The table lists the mean nearest-neighbour distance, band gap and formation energy of 7 crystals of space group C222 that contain arsenic, calculated with r2SCAN in VASP. Mean atomic masses come from the chemical formulas, not from the calculations.

| crystal | mean nearest-neighbour distance (Å) | band gap (eV) | formation energy (eV/atom) | mean atomic mass (u) |
|---|---|---|---|---|
| AlGaInSb2As | 2.7429 | 0.0 | 0.0509 | 88.33 |
| Cd3HgAs8 | 2.5357 | 0.2 | -0.1041 | 94.77 |
| Ga4B2SbAsP4 | 2.2509 | 0.4 | -0.1362 | 51.76 |
| In6AsP5 | 2.5644 | 0.9 | -0.3726 | 76.56 |
| AlGa5As6 | 2.4533 | 1.2 | -0.4861 | 68.76 |
| Al5InAs6 | 2.4719 | 1.8 | -0.5867 | 58.27 |
| Al6AsP5 | 2.3772 | 1.8 | -0.7260 | 32.64 |

The formation energy mostly falls as the band gap rises across the table. For the 4 crystals that contain aluminium, the mean band gap comes to 1.2 eV. For the others it comes to 0.5 eV.